Crystals that contain nitrogen: calculated effective electron mass and minimum direct gap

Using VASP with mBJ, effective electron mass and minimum direct gap were calculated for 14 crystals that contain nitrogen. The table gives the results. Relaxation of the structures was done separately, with PBEsol, before the runs listed here. Mean atomic mass follows from the chemical formula alone and is given for comparison.

| crystal | structure | mean atomic mass (u) | electron mass (mₑ) | minimum direct gap (eV) |
|---|---|---|---|---|
| Si3Ge2SnN8 | C2 | 32.9 | 0.34 | 3.596 |
| ZrSiGeN4 | Cm | 35.4 | 0.28 | 1.214 |
| Zr2SN2 | P-3m1 | 48.5 | 0.46 | 2.260 |
| Si3N4 | P31c | 20.0 | 0.58 | 6.168 |
| Si3N4 | P6_3/m | 20.0 | 0.52 | 5.896 |
| YSc2AlN4 | I4/mmm | 32.7 | 0.39 | 1.315 |
| Al2GaIn2N5 | R3m | 42.3 | 0.22 | 1.693 |
| Mg2GeSnN4 | Pc | 37.0 | 0.30 | 3.138 |
| Zn2SiGeN4 | Pc | 35.9 | 0.31 | 3.954 |
| YAl2InN4 | I-4 | 39.2 | 0.32 | 3.384 |
| Ge2SnN4 | R3m | 45.7 | 0.19 | 2.123 |
| Sc2GaN3 | I4/mmm | 33.6 | 0.39 | 1.497 |
| Ge3N4 | P31c | 39.1 | 0.31 | 3.764 |
| LiGeNO | Pca2_1 | 27.4 | 0.50 | 4.994 |

In general, the effective electron mass falls as the mean atomic mass rises, with a few departures. Not every pair fits. Zr2SN2 has 48.5 u for the mean atomic mass and ZrSiGeN4 has 35.4 u, but the effective electron mass of Zr2SN2 (0.46 mₑ) is larger than that of ZrSiGeN4 (0.28 mₑ). Mean effective electron mass: 0.28 mₑ for the 3 crystals that contain tin, 0.39 mₑ for all others. Between Ge2SnN4 (0.19 mₑ) and Si3N4 (P31c) (0.58 mₑ) lies the whole spread of effective electron mass in this table.